### Table of density, minimum direct gap and mean nearest-neighbour distance for crystals that contain nitrogen

We ran PBE calculations in SIESTA for 13 crystals that contain nitrogen and report their density, minimum direct gap and mean nearest-neighbour distance in the following table. The column with the mean atomic mass needs no calculation, since the formula fixes it.

| crystal | structure | density (g/cm³) | minimum direct gap (eV) | mean nearest-neighbour distance (Å) | mean atomic mass (u) |
|---|---|---|---|---|---|
| ScBN2 | P3m1 | 3.367 | 2.12 | 1.7059 | 20.95 |
| Mg2SiGeN4 | I-4 | 3.678 | 3.30 | 1.8762 | 25.67 |
| Sc3AlN4 | R-3m | 4.191 | 1.53 | 2.1980 | 27.23 |
| Sc3GaN4 | P-43m | 3.859 | 1.90 | 2.0642 | 32.58 |
| Nb3Al3N8 | P-6 | 3.918 | 1.22 | 1.8871 | 33.69 |
| Sc2AlInN4 | Imma | 5.268 | 1.12 | 2.1922 | 35.97 |
| Ga3AlN4 | R3m | 5.220 | 1.97 | 1.9489 | 36.52 |
| La2Si3N4O3 | P-42_1m | 4.853 | 3.11 | 1.8378 | 38.84 |
| Sc2AlIn2N5 | Cm | 5.927 | 1.91 | 2.1981 | 41.66 |
| YGaN2 | I4_1/amd | 6.062 | 1.67 | 2.0814 | 46.66 |
| Y2ScInN4 | I-4m2 | 5.962 | 0.79 | 2.3357 | 49.20 |
| GaInN2 | R-3m | 7.626 | 0.39 | 2.2282 | 53.14 |
| LuCuIN | P3m1 | 7.667 | 1.38 | 2.2006 | 94.86 |

As a rule, the minimum direct gap tends to be smaller where the mean nearest-neighbour distance is larger. Against the tendency, the minimum direct gap of Sc2AlIn2N5 is larger than that of Nb3Al3N8 (1.91 eV against 1.22 eV), even though Sc2AlIn2N5 has the larger mean nearest-neighbour distance (2.1981 Å against 1.8871 Å). If we take only the 4 crystals that contain indium, the mean minimum direct gap is 1.05 eV, compared with 2.02 eV for the remaining ones.